The data cover 14 films that contain zinc. For each one the table gives the band gap, surface energy, work function and density of states near the Fermi level. We calculated them with PBEsol, using VASP.

```
crystal          crystal structure    film  band gap (eV)  surface energy (J/m²)  work function (eV)  DOS within 0.2 eV of the Fermi level (states/eV per atom)
ZnNiS4(010)                 P2_1/c   8.6 Å           0.00                  0.343               4.875                                                      0.497
ZnRu2Si(110)                P4/mmm   4.1 Å           0.00                  2.357               4.783                                                      1.367
Zn2AgAu(110)               Heusler   6.6 Å           0.00                  0.986               4.734                                                      0.367
ZnSiSb2(11-20)                 R3m  10.7 Å           0.00                  0.520               4.583                                                      0.272
ZnNi(110)                   P4/mmm   9.4 Å           0.00                  1.922               4.571                                                      0.486
TiZn3(111)              Cu3Au type   4.5 Å           0.00                  1.437               4.482                                                      0.746
ZnNiSn2(10-10)               P-3m1   7.2 Å           0.00                  0.997               4.291                                                      0.650
Zn2Al3(001)                   C2/m  17.9 Å           0.00                  1.076               4.258                                                      0.343
ZnBi(001)                     Pbca  12.4 Å           0.00                  0.214               4.119                                                      0.196
Zr4ZnPt(100)                  C2/m  10.9 Å           0.00                  2.169               3.914                                                      1.183
YZnPt(110)                    I4mm   7.5 Å           0.00                  0.958               3.627                                                      0.538
NaLaZn2Ag2(010)                 Cm   9.3 Å           0.00                  0.902               3.482                                                      0.673
Na6ZnSn2(010)                 C2/m   8.1 Å           0.00                  0.438               3.182                                                      0.380
LaZn2(110)                    Imma   9.8 Å           0.00                  1.185               3.163                                                      0.767
```

The table shows a trend. Where the surface energy is higher, the density of states near the Fermi level is mostly higher. ZnNi(110) is an exception. Its surface energy is higher than that of NaLaZn2Ag2(010) (1.922 J/m² against 0.902 J/m²). Yet its density of states near the Fermi level is lower: 0.486 states/eV per atom against 0.673 states/eV per atom. The surface energy is highest for ZnRu2Si(110) and lowest for ZnBi(001). The values are 2.357 J/m² and 0.214 J/m².